**Calculated volume per atom, formation energy and density of states near the Fermi level for crystals that contain selenium**

For 14 crystals that contain selenium the table gives volume per atom, formation energy and density of states near the Fermi level. The numbers were calculated with PBEsol, run in VASP.

```
crystal,structure,volume per atom (Å³),formation energy (eV/atom),DOS within 0.2 eV of the Fermi level (states/eV per atom)
Zn3SeC,P3m1,14.7,0.30,0.087
Cu3Se2,P4mm,16.2,-0.11,0.478
LiFeSe2,I4_1/amd,16.9,-0.50,0.969
KCu4Se3,P4/mmm,18.8,-0.36,0.365
Cu2SeBr,R3m,20.9,-0.24,0.514
PdSe,wurtzite,21.3,-0.08,0.847
MgHg2Se3,Immm,22.3,-0.44,0.344
CuHgSeS,P3m1,22.3,-0.11,0.528
CdCuSe2,R3m,23.6,-0.26,0.557
HgPbSeS,P4/mmm,24.3,-0.29,0.285
CuSbSe2,P3m1,25.0,0.00,0.500
In3TeSeS,P3m1,25.2,-0.37,0.431
GaSbTe2Se,Imm2,26.5,-0.12,0.348
Nb2Se5,I4/mmm,39.0,-0.24,0.533
```

The highest formation energy belongs to Zn3SeC, at 0.30 eV/atom, and the lowest formation energy to LiFeSe2, at −0.50 eV/atom. Plot formation energy against volume per atom for this set and you get a scatter without an obvious trend. With volume per atom values of 25.0 Å³ and 25.2 Å³, CuSbSe2 and In3TeSeS are close. Their formation energies, 0.00 eV/atom and −0.37 eV/atom, are far apart.

Whether all of these crystals can be made is not something these calculations show. Some exist only on paper so far.